## Band gap, ionisation energy and electron affinity for a set of films with (110) faces

For 12 films with (110) faces, band gap, ionisation energy and electron affinity were calculated with PBEsol using SIESTA. The results are given below. All structures were first relaxed with r2SCAN and then used as input.

| crystal | crystal structure | film | band gap (eV) | ionisation energy (eV) | electron affinity (eV) |
|---|---|---|---|---|---|
| Cd3TeSe2(110) | Cmc2_1 | 13.0 Å | 1.31 | 5.6 | 4.323 |
| InAgSe2(110) | I-42d | 10.9 Å | 1.06 | 5.6 | 4.526 |
| Cs2PtH3F3(110) | Fmm2 | 6.2 Å | 2.61 | 5.2 | 2.554 |
| SnC(110) | zinc blende | 8.9 Å, H-capped | 1.74 | 4.5 | 2.728 |
| AlGa2As3(110) | Cmc2_1 | 11.8 Å | 1.36 | 5.1 | 3.700 |
| HgCdTe2(110) | Pmc2_1 | 11.9 Å | 0.95 | 5.1 | 4.147 |
| Ge(110) | Ia-3 | 4.9 Å, H-capped | 1.54 | 4.8 | 3.236 |
| MgZn4O5(110) | I4/mmm | 4.3 Å | 1.35 | 4.8 | 3.430 |
| SiC(110) | zinc blende | 12.3 Å, H-capped | 1.69 | 5.1 | 3.363 |
| Ba2FeBiO6(110) | Fm-3m | 8.7 Å | 0.31 | 4.4 | 4.101 |
| Si(110) | Ia-3 | 9.3 Å, H-capped | 0.58 | 4.5 | 3.948 |
| ZrSiO4(110) | I4_1/amd | 7.0 Å | 3.99 | 7.7 | 3.698 |

InAgSe2(110) has the largest electron affinity, at 4.526 eV. Cs2PtH3F3(110) has the smallest, at 2.554 eV. Where the electron affinity is larger, the band gap is usually smaller. Cd3TeSe2(110) and Si(110) do not follow this tendency. Cd3TeSe2(110) has the larger electron affinity (4.323 eV against 3.948 eV), but its band gap is larger (1.31 eV against 0.58 eV). Similar electron affinity does not imply similar band gap: AlGa2As3(110) (3.700 eV, 1.36 eV) and ZrSiO4(110) (3.698 eV, 3.99 eV) are an example.